Computed volume per atom and band gap for crystals that contain arsenic

Calculation setup: SG4, code VASP 6.6.1. The table gives volume per atom and band gap for 12 crystals that contain arsenic. Note on the mass column: it is determined by the formula and involves no calculation.

```
crystal       structure  volume per atom (Å³)  band gap (eV)  mean atomic mass (u)
As4Te3             C2/m                 24.38            0.0                    97
AlAs               Cmcm                 17.91            0.0                    51
MgGa2SiAs4         Ama2                 23.02            0.0                    61
GaAs          rock salt                 18.47            0.0                    72
In2SbAs             R3m                 31.28            0.0                   107
In2SbAs            Pmm2                 31.22            0.0                   107
MgGa2SiAs4          I-4                 22.93            0.5                    61
GaAs        zinc blende                 22.55            0.5                    72
Al6As5N            P31m                 19.97            0.7                    46
MgGeAs2           I-42d                 24.46            0.7                    62
AlAs        zinc blende                 22.74            1.2                    51
SrAs2O6           P-31m                 12.59            3.6                    37
```

Crystals with a higher mean atomic mass tend to have a larger volume per atom as well, though not without exceptions. The tendency breaks for GaAs (rock salt) and MgGa2SiAs4 (Ama2). Although the mean atomic mass of GaAs (rock salt) (72 u) is higher than that of MgGa2SiAs4 (Ama2) (61 u), the volume per atom of GaAs (rock salt) (18.47 Å³) is smaller than that of MgGa2SiAs4 (Ama2) (23.02 Å³). A further exception is GaAs (zinc blende) against MgGa2SiAs4 (I-4). GaAs (zinc blende) has 72 u for mean atomic mass and MgGa2SiAs4 (I-4) has 61 u, so GaAs (zinc blende) has the higher mean atomic mass, while the volume per atom of GaAs (zinc blende) (22.55 Å³) is smaller than that of MgGa2SiAs4 (I-4) (22.93 Å³). Volume per atom ranges from 12.59 Å³ for SrAs2O6 to 31.28 Å³ for In2SbAs (R3m).